VASP calculations at the PBEsol level supplied the longitudinal speed of sound, electronic permittivity and Debye temperature of the 10 crystals of space group C2 collected here. Not all of these crystals are known to be makeable. Calculations like these cannot settle that, and some of the crystals exist only on paper.

\begin{tabular}{lrrr}
\hline
crystal & longitudinal speed of sound (km/s) & electronic relative permittivity & elastic Debye temperature (K) \\
\hline
Ga3As2PO12 & 4.0 & 3.02 & 328.8 \\
Li2Ga2TeO3 & 4.2 & 4.36 & 239.7 \\
YAl2Ga2InN6 & 6.9 & 6.25 & 496.4 \\
SiGeSn2O8 & 2.5 & 3.12 & 226.2 \\
MgZn3Si4O12 & 6.5 & 3.16 & 554.6 \\
Si2GeSnO8 & 3.5 & 2.71 & 327.1 \\
ZrSi3Ge2N8 & 8.1 & 5.99 & 650.0 \\
Rb2NaTi2AgO6 & 4.4 & 4.01 & 247.0 \\
Al2Ag2SeS3 & 4.7 & 6.41 & 258.6 \\
BaSrC4S4N4 & 3.6 & 3.51 & 244.1 \\
\hline
\end{tabular}

As a rule, though not without exceptions, the electronic permittivity is higher where the longitudinal speed of sound is higher. One pair that goes against it is MgZn3Si4O12 and Li2Ga2TeO3. Although MgZn3Si4O12 has the higher longitudinal speed of sound, 6.5 km/s compared with 4.2 km/s, its electronic permittivity of 3.16 is lower than the 4.36 of Li2Ga2TeO3. ZrSi3Ge2N8 and Al2Ag2SeS3 likewise do not follow the rule. The longitudinal speed of sound of ZrSi3Ge2N8 is 8.1 km/s and thus higher than that of Al2Ag2SeS3 at 4.7 km/s, whereas the electronic permittivity of ZrSi3Ge2N8, 5.99, is lower than that of Al2Ag2SeS3, 6.41. Those that contain oxygen, 6 in all, reach a mean electronic permittivity of 3.40, while the remaining crystals average 5.54. The highest electronic permittivity in the table belongs to Al2Ag2SeS3, at 6.41, and the lowest electronic permittivity to Si2GeSnO8, at 2.71.